This table holds the effective hole mass and band gap for 11 crystals that contain caesium. None of it is measured: the numbers were computed with LDA (VWN), using FLEUR. The crystal structures were relaxed beforehand with PBEsol, not with the method used for these values. The mean atomic mass is not a calculated result. It follows directly from the formula.

```
crystal             structure  hole mass (mₑ)  mean atomic mass (u)  band gap (eV)
CsPbI3       cubic perovskite            0.11                144.16           1.18
CsYTe2                   R-3m            0.32                119.25           1.07
CsPbBr3      cubic perovskite            0.13                115.96           1.39
CsBiS2                   R-3m            0.72                101.50           1.17
Cs2LiBiBr6              Fm-3m            1.44                 96.12           2.79
CsPbCl3      cubic perovskite            0.17                 89.29           1.78
CsGeBr3      cubic perovskite            0.04                 89.05           0.36
CsKBr2                  P-3m1            1.34                 82.95           3.99
CsF                 rock salt            1.83                 75.95           5.20
CsLiSe                 P4/nmm            0.91                 72.94           2.32
CsRbAgSbCl6             F-43m            0.36                 66.07           1.05
```

- The effective hole mass and the band gap mostly rise together here, with a few crystals out of step.
- An exception to watch for is CsBiS2. Its effective hole mass of 0.72 mₑ is above the 0.17 mₑ of CsPbCl3, and still its band gap (1.17 eV) is smaller than that of CsPbCl3 (1.78 eV).
- CsRbAgSbCl6 and CsPbI3 likewise do not follow the tendency. Although CsRbAgSbCl6 has the larger effective hole mass of the two (0.36 mₑ versus 0.11 mₑ), CsRbAgSbCl6 has a smaller band gap, with 1.05 eV versus 1.18 eV for CsPbI3.